## Films with (001) faces, band gap and electron affinity

Calculated band gap and electron affinity of 12 films with (001) faces are given below. Method: rev-vdW-DF2. Program: CP2K.

| crystal | crystal structure | film | band gap (eV) | electron affinity (eV) |
|---|---|---|---|---|
| CdPbS2(001) | – | 12 Å, Cd at the surface | 0.3 | 4.8 |
| SnSe(001) | – | 12 Å, Se at the surface | 0.6 | 3.7 |
| ScN(001) | rock salt | 6.8 Å | 0.2 | 3.6 |
| PbSnS2(001) | – | 12 Å, Sn at the surface | 1.2 | 3.6 |
| Sn2SeS(001) | – | 12 Å, S at the surface | 0.8 | 3.5 |
| SiGe4(001) | C2/m | 8.5 Å, H-capped | 1.3 | 3.2 |
| PbS(001) | – | 12 Å, Pb at the surface | 1.3 | 3.1 |
| Sr2PdO3(001) | Immm | 19.1 Å | 0.2 | 2.9 |
| Rb2CaH3Br(001) | – | 15 Å, Br at the surface | 3.7 | 2.7 |
| Rb2CaH3Cl(001) | – | 15 Å, Cl at the surface | 3.6 | 1.8 |
| Rb2CaH3F(001) | – | 15 Å, F at the surface | 2.8 | 1.0 |
| Rb2CaH4(001) | – | 15 Å, H at the surface | 3.2 | 0.8 |

As a tendency, band gap is smaller in crystals whose electron affinity is larger. Compare PbSnS2(001) and Sr2PdO3(001): electron affinity 3.6 eV against 2.9 eV, band gap 1.2 eV against 0.2 eV. Here the larger electron affinity comes with a band gap that is larger. The 4 crystals that contain calcium have a mean band gap of 3.3 eV, the others one of 0.7 eV.